The table lists the densities of states near the Fermi level of 7 crystals of space group I-42m, calculated with optB86b-vdW in VASP. All structures were taken from an earlier relaxation with PBEsol. Mean atomic masses are taken from the formulas, not from the calculations.

```
crystal     mean atomic mass (u)  DOS within 0.2 eV of the Fermi level (states/eV per atom)
NaScRu2O6                  36.61                                                       0.63
KScRu2O6                   38.22                                                       0.63
SrCaRu2O6                  42.58                                                       0.60
RbScRu2O6                  42.86                                                       0.60
MnCu2SnTe4                101.39                                                       0.29
MnCu2SnSe4                 77.08                                                       0.21
MnCu2SnS4                  53.62                                                       0.15
```

Crystals with higher mean atomic masses mostly have lower densities of states near the Fermi level. MnCu2SnTe4 and MnCu2SnS4 go against this. MnCu2SnTe4 has the higher mean atomic mass (101.39 u against 53.62 u), yet its density of states near the Fermi level, 0.29 states/eV per atom, is higher than that of MnCu2SnS4, 0.15 states/eV per atom. Splitting the table by whether the crystals contain oxygen gives a mean density of states near the Fermi level of 0.61 states/eV per atom for those 4 and 0.22 states/eV per atom for the others.